Calculated mean nearest-neighbour distance, lattice parameter c and band gap for crystals of space group Pmm2 that contain nitrogen

The table lists mean nearest-neighbour distance, lattice parameter c and band gap for 8 crystals of space group Pmm2 that contain nitrogen. All values were calculated with rev-vdW-DF2 in Quantum ESPRESSO 7.5.

| crystal | mean nearest-neighbour distance (Å) | c (Å) | band gap (eV) |
|---|---|---|---|
| B5Sb3N8 | 1.571 | 6.633 | 0.000 |
| InB3As2N2 | 1.671 | 5.803 | 0.000 |
| In2B2PN3 | 1.834 | 5.592 | 0.000 |
| GaB3As2N2 | 1.639 | 5.514 | 0.283 |
| AlB3As2N2 | 1.635 | 5.501 | 0.342 |
| B2AsN | 1.591 | 5.216 | 0.597 |
| GaBN2 | 1.548 | 5.081 | 2.245 |
| B2PN | 1.564 | 5.052 | 1.317 |

- Lattice parameter c ranges from 5.052 Å for B2PN to 6.633 Å for B5Sb3N8.
- A larger lattice parameter c mostly goes with a smaller band gap in this table.
- GaBN2 goes against this: its lattice parameter c is larger than that of B2PN (5.081 Å against 5.052 Å), yet its band gap is larger (2.245 eV against 1.317 eV).
- For AlB3As2N2 5.501 Å, GaB3As2N2 5.514 Å, InB3As2N2 5.803 Å, only one element differs, going down its group. Each step raises the lattice parameter c.